For 13 crystals that contain oxygen we have calculated the volume per atom and minimum direct gap with PBE, and the runs were done in VASP. The results are tabulated below. A caution: some of these crystals exist only on paper, and calculations like these cannot show whether they can be made.

```json
[
  {"crystal": "La2SeO2 (P-3m1)", "volume per atom (Å³)": 20.90, "minimum direct gap (eV)": 2.534},
  {"crystal": "Sr2ZrHfO6 (C2/m)", "volume per atom (Å³)": 14.05, "minimum direct gap (eV)": 3.886},
  {"crystal": "HfS2O6 (Pa-3)", "volume per atom (Å³)": 16.46, "minimum direct gap (eV)": 4.061},
  {"crystal": "WTeO6 (P4mm)", "volume per atom (Å³)": 13.91, "minimum direct gap (eV)": 0.947},
  {"crystal": "Sr2TiSnO6 (P4/m)", "volume per atom (Å³)": 13.01, "minimum direct gap (eV)": 2.958},
  {"crystal": "SiGe2PbO8 (P2)", "volume per atom (Å³)": 10.23, "minimum direct gap (eV)": 0.844},
  {"crystal": "Na3AsH6O7 (R3)", "volume per atom (Å³)": 9.84, "minimum direct gap (eV)": 4.002},
  {"crystal": "HfTiSi2N4O2 (P1)", "volume per atom (Å³)": 13.85, "minimum direct gap (eV)": 2.473},
  {"crystal": "CaBi2O4 (Cmcm)", "volume per atom (Å³)": 15.98, "minimum direct gap (eV)": 1.429},
  {"crystal": "CaZr2PbO6 (I-42m)", "volume per atom (Å³)": 13.89, "minimum direct gap (eV)": 3.329},
  {"crystal": "LaGaO3 (cubic perovskite)", "volume per atom (Å³)": 12.01, "minimum direct gap (eV)": 3.613},
  {"crystal": "TiVO3 (R-3)", "volume per atom (Å³)": 10.30, "minimum direct gap (eV)": 0.497},
  {"crystal": "BaNb2Bi2O11 (R-3m)", "volume per atom (Å³)": 18.03, "minimum direct gap (eV)": 0.746}
]
```

The largest volume per atom in the table belongs to La2SeO2 (20.90 Å³), and the smallest to Na3AsH6O7 (9.84 Å³). Sorting by minimum direct gap does not bring the volume per atom into any recognisable order here. HfS2O6 and Na3AsH6O7 have almost the same minimum direct gap (4.061 eV and 4.002 eV), yet their values of volume per atom differ clearly: 16.46 Å³ against 9.84 Å³.